# Crystals that contain sulfur: calculated minimum optical phonon frequency, formation energy and mean nearest-neighbour distance

We calculated minimum optical phonon frequency, formation energy and mean nearest-neighbour distance for 9 crystals that contain sulfur. The method was PET-OMat-S, and the program was UPET.

```
crystal            min. optical phonon at Γ (cm⁻¹)  formation energy (eV/atom)  mean nearest-neighbour distance (Å)
Ge3PbTe2SeS (Pm)                             37.60                     -0.2227                               2.7147
ZnCd2Hg2S5 (Imm2)                            24.41                     -0.4577                               2.5177
In4TeSe2S (Cm)                              -32.49                     -0.4082                               2.8123
AuBiS2 (Amm2)                               -38.64                     -0.0404                               2.6954
Al4TeSe2S (Cm)                             -117.50                     -0.4141                               2.5396
LiNiSe2S2 (P2/m)                             95.96                     -0.4147                               2.2995
HfSnS4 (I4_1/a)                              62.68                     -0.8307                               2.4942
TaCuS3 (Amm2)                                57.28                     -0.4259                               2.3728
MgReS4 (P2/m)                               110.39                     -0.4753                               2.3530
```

The highest formation energy belongs to AuBiS2. The lowest belongs to HfSnS4. Crystals with a larger mean nearest-neighbour distance mostly have a higher formation energy as well. One exception involves HfSnS4 and LiNiSe2S2. Of the two, HfSnS4 has the larger mean nearest-neighbour distance, 2.4942 Å to 2.2995 Å. Its formation energy, at -0.8307 eV/atom, is lower than the -0.4147 eV/atom of LiNiSe2S2. Imaginary phonon frequencies appear in the table with a negative sign. Where they occur, the structure is not stable in its present form.